# Values of defect formation energy, maximum shift of a host atom and outward shift of the neighbours across point defects in crystals that contain oxygen

We report the calculated defect formation energy, maximum shift of a host atom and outward shift of the neighbours of 10 point defects in crystals that contain oxygen. All values come from MACE-MPA-0 runs in MACE 0.3.16.

```
crystal	crystal structure	defect	defect formation energy (eV)	max. shift of a host atom (Å)	mean outward shift of neighbours (Å)
Mg2ZnCdO4	Cm	Cd-on-Zn antisite (site 2 of 2), cell of 32 atoms	0.767	0.11	0.10
AlGa2InO6	R3	Ga-on-In antisite, cell of 40 atoms	-0.636	0.15	-0.11
AlInCu2O4	R-3m	Al-on-In antisite, cell of 32 atoms	-3.958	0.20	-0.20
ZnCdSnO4	Imma	Cd-on-Sn antisite, cell of 28 atoms	3.590	0.20	0.17
BaTiO3	R3m	Ti-on-Ba antisite, cell of 35 atoms	2.294	0.25	-0.04
In4AsPO10	P1	O vacancy (site 5 of 10), cell of 31 atoms	2.578	0.32	-0.29
MgZn2O3	Cm	Mg vacancy (site 1 of 2), cell of 35 atoms	6.551	0.34	0.22
Nb2O5	C2/c	O vacancy (next to 2 Nb), cell of 27 atoms	4.165	0.34	0.30
MgHfO3	R3c	Hf vacancy, cell of 39 atoms	15.838	0.47	0.26
Zn2Al3InO8	Cm	Al vacancy (site 2 of 3), cell of 27 atoms	10.817	0.96	0.33
```

A higher defect formation energy mostly goes with a larger outward shift of the neighbours. The trend does not hold for the O vacancy in In4AsPO10 and the Cd-on-Zn antisite in Mg2ZnCdO4. Although the defect formation energy of the O vacancy in In4AsPO10 is higher (2.578 eV versus 0.767 eV), its outward shift of the neighbours, −0.29 Å, is smaller than that of the Cd-on-Zn antisite in Mg2ZnCdO4, 0.10 Å. With 0.33 Å, the Al vacancy in Zn2Al3InO8 shows the largest outward shift of the neighbours. The O vacancy in In4AsPO10 shows the smallest, with −0.29 Å. The mean outward shift of the neighbours is −0.07 Å among the 4 crystals that contain indium and 0.17 Å among the others.